Crystals that contain gallium compared by band gaps

Listed below are 11 crystals that contain gallium together with their band gaps, as calculated in VASP at the r2SCANh level. The crystal structures had been relaxed beforehand with a different method, r2SCAN. The column of mean atomic masses needs no calculation, since it comes straight from the formula.

```
crystal       structure  band gap (eV)  mean atomic mass (u)
GaIn5Sb6             Cm          0.345                114.53
Ga2CuAsS2         I-4m2          1.046                 57.01
Ga3Ru          P4_2/mnm          1.056                 77.56
Ga3Fe          P4_2/mnm          1.130                 66.25
Ga3Os          P4_2/mnm          1.355                 99.85
Ga2CuPS2          I-4m2          1.467                 49.68
GaAlAs2           I-42d          2.232                 61.64
GaAlP2            I-42d          2.387                 39.66
GaN            wurtzite          3.036                 41.87
GaBN2              P3m1          4.586                 27.14
Sc7Ga5Ge6O30         P1          4.910                 32.90
```

As a general trend, a crystal with a larger band gap tends to have a lower mean atomic mass. Compare Ga3Os with Ga2CuAsS2. The band gap is 1.355 eV for Ga3Os and 1.046 eV for Ga2CuAsS2, so Ga3Os has the larger band gap, but its mean atomic mass is higher: 99.85 u against 57.01 u. For the band gap, the extremes are Sc7Ga5Ge6O30 (4.910 eV) and GaIn5Sb6 (0.345 eV), the former being the largest and the latter the smallest.